This table contains calculated longitudinal speed of sound and shear modulus for 9 crystals that contain rhodium. Method: MACE-MPA-0. Program: MACE.

| crystal | structure | longitudinal speed of sound (km/s) | shear modulus (GPa) |
|---|---|---|---|
| ZrRh | CsCl type | 4.75 | 30.92 |
| La3Rh3Sn2Sb | Amm2 | 4.02 | 35.77 |
| Rh3IrSb4Se4 | R3 | 4.83 | 64.12 |
| RhIrSb2Se2 | P2_1 | 4.83 | 68.91 |
| Pd7RhMo | Fmm2 | 4.90 | 70.67 |
| Zn2RhRu | Heusler | 4.94 | 71.33 |
| Ni4Rh | Immm | 6.00 | 96.02 |
| Co3Rh | Cu3Au type | 5.87 | 105.85 |
| Al3RhIr2 | P-3m1 | 5.76 | 107.32 |

Where the shear modulus is higher, the longitudinal speed of sound is mostly higher as well. Against the trend, Al3RhIr2, although its shear modulus (107.32 GPa) is higher than that of Ni4Rh (96.02 GPa), has a longitudinal speed of sound of 5.76 km/s, which is lower than the 6.00 km/s of Ni4Rh.